**Electron affinity, band gap and ionisation energy of films that contain oxygen**

Below are the electron affinity, band gap and ionisation energy of 7 films that contain oxygen. We calculated them with LDA, using GPAW with local orbitals. The calculations used structures already relaxed with a different method, PBE.

| crystal | crystal structure | film | electron affinity (eV) | band gap (eV) | ionisation energy (eV) |
|---|---|---|---|---|---|
| GeO2(0001) | P3_121 | 5.8 Å | 6.2 | 2.03 | 8.211 |
| SiO2(001) | P4_32_12 | 5.3 Å | 4.4 | 3.58 | 7.964 |
| HfO2(100) | P4_2/nmc | 7.2 Å | 2.8 | 3.60 | 6.399 |
| Zn3S2O(10-10) | – | 10 Å, O at the surface | 4.6 | 1.45 | 6.027 |
| Ta2O5(010) | – | 13 Å, O at the surface | 5.2 | 0.76 | 5.945 |
| HfSiO4(110) | F-43m | 5.8 Å | 4.7 | 0.69 | 5.392 |
| ZnBe3O4(010) | Amm2 | 6.8 Å | 4.3 | 0.40 | 4.673 |

GeO2(0001) has the largest electron affinity in the table, at 6.2 eV. HfO2(100) has the smallest electron affinity, at 2.8 eV. The electron affinity says little about the band gap here. The two do not follow each other in any clear way.